Calculated net spin moments per atom of crystals that contain iron

We calculated the net spin moments per atom for 9 crystals that contain iron with HISS in the unnamed code, and the results are listed below. The crystal structures themselves come from an earlier relaxation with PBEsol, a separate method. The mean atomic mass only depends on which atoms are in the formula, so it is not part of the calculated results.

```
crystal,mean atomic mass (u),net moment per atom (μB)
FeGe2 (I4/mcm),67.0,0.684
FeCo3 (Cu3Au type),58.2,2.240
Fe3Co5 (I4/mmm),57.8,2.376
Fe7Co (Fm-3m),56.2,2.639
FeRh2S4 (C2/m),55.7,0.000
Al3FeNi4 (Cmmm),46.4,0.615
Al3Fe2Ni3 (Amm2),46.1,0.810
Al3Fe4Ni (Cmmm),45.4,1.343
Al3Fe5 (Cmmm),45.0,1.546
```

For this set of crystals, there is no clear link between the mean atomic mass and the net spin moment per atom.